# Carbon interstitials in crystals that contain carbon: calculated maximum shift of a host atom and density of states near the Fermi level

The table lists the maximum shift of a host atom and density of states near the Fermi level of 8 carbon interstitials in crystals that contain carbon, calculated with PBE in the unnamed plane-wave code.

| crystal | crystal structure | defect | max. shift of a host atom (Å) | DOS within 0.4 eV of the Fermi level (states/eV per atom) |
|---|---|---|---|---|
| Ge3C | P2/m | C interstitial, cell of 33 atoms | 1.6 | 0.2 |
| Ti3WC4 | R-3m | C interstitial, cell of 33 atoms | 0.5 | 0.3 |
| Si4GeSnC4 | Cm | C interstitial, cell of 31 atoms | 0.4 | 0.1 |
| TaSiC2 | P6_3mc | C interstitial, cell of 33 atoms | 0.4 | 0.3 |
| HfTa3C4 | R-3m | C interstitial, +3% biaxial strain in the (111) plane, cell of 33 atoms | 0.4 | 0.3 |
| HfTa2Mo2C5 | C2/m | C interstitial, cell of 31 atoms | 0.3 | 0.4 |
| W2SiC | P6_3/mmc | C interstitial, cell of 33 atoms | 0.2 | 0.5 |
| HfNbW2C3 | R3m | C interstitial, cell of 29 atoms | 0.1 | 0.4 |

In general, the density of states near the Fermi level is lower where the maximum shift of a host atom is larger. An exception appears when the C interstitial in Ti3WC4 is compared with the C interstitial in Si4GeSnC4. With a maximum shift of a host atom of 0.5 Å against 0.4 Å, the C interstitial in Ti3WC4 has the larger maximum shift of a host atom, while its density of states near the Fermi level (0.3 states/eV per atom) is higher than that of the C interstitial in Si4GeSnC4 (0.1 states/eV per atom). Crystals that contain tungsten, 3 in number, have a mean density of states near the Fermi level of 0.4 states/eV per atom, while the rest average 0.3 states/eV per atom. Among these crystals, the density of states near the Fermi level is highest for the C interstitial in W2SiC (0.5 states/eV per atom) and lowest for the C interstitial in Si4GeSnC4 (0.1 states/eV per atom).